**Crystals of space group Pm that contain carbon and their calculated bulk modulus, density and minimum optical phonon frequency**

The table below lists the bulk modulus, density and minimum optical phonon frequency of 9 crystals of space group Pm that contain carbon, as calculated with PET-OMat-S in UPET 0.3.1.

```
crystal     bulk modulus (GPa)  density (g/cm³)  min. optical phonon at Γ (cm⁻¹)
CrMo3CN3                 341.6              8.4                              190
Ta3CrCN3                 323.9             13.0                              164
Ta2NbCN2                 284.0             11.6                              143
ZrHfCN                   234.5              9.9                               92
Si8GeC7                  177.1              3.4                              118
HfSi3Ge2C2               116.8              5.9                               53
Si3Sn5C4                  85.7              5.3                               62
Ge12SnC3                  72.0              5.4                               31
Ti4GeSn2C                  8.0              5.5                               26
```

- Comparing the columns shows that a higher density mostly accompanies a higher bulk modulus, even if the pattern has exceptions.
- The comparison between Si8GeC7 and Ti4GeSn2C departs from this pattern, since Si8GeC7 has the higher bulk modulus, 177.1 GPa against 8.0 GPa, while its density is lower, 3.4 g/cm³ against 5.5 g/cm³.
- The tendency is broken by CrMo3CN3 and Ta2NbCN2 as well, since CrMo3CN3 has the higher bulk modulus (341.6 GPa against 284.0 GPa) while its density, 8.4 g/cm³, is lower than the 11.6 g/cm³ of Ta2NbCN2.
- Looking at the density column, Ta3CrCN3 stands at the top with 13.0 g/cm³, whereas Si8GeC7, at 3.4 g/cm³, has the lowest density of the table.